The following table holds the minimum direct gap and electron affinity of 7 films with (110) faces that contain nitrogen. The values come from calculations in VASP with LDA. All calculations start from structures relaxed earlier with PBEsol.

```
crystal        crystal structure                     film  minimum direct gap (eV)  electron affinity (eV)
NaPN2(110)                 I-42d                   10.5 Å                    3.187                   2.606
Ca2ZnN2(110)              I4/mmm                   10.0 Å                    1.048                   2.928
YSc3InN5(110)               I4mm                    6.9 Å                    0.806                   3.042
Sc2InN3(110)              I4/mmm                    6.8 Å                    1.270                   3.126
CdCN2(110)                 I-42d                    3.4 Å                    3.101                   3.273
ScN(110)                       –  10 Å, Sc at the surface                    0.661                   3.379
InN(110)             zinc blende                   14.1 Å                    0.306                   5.214
```

InN(110) shows the largest electron affinity in the table, 5.214 eV. The smallest electron affinity, 2.606 eV, belongs to NaPN2(110). Crystals with a larger electron affinity tend to have a smaller minimum direct gap. Compared with Ca2ZnN2(110), CdCN2(110) has a larger electron affinity (3.273 eV against 2.928 eV) but a minimum direct gap that is larger (3.101 eV against 1.048 eV). This pair runs against the tendency. For the 3 crystals that contain indium, the mean electron affinity is 3.794 eV. The remaining entries average 3.046 eV.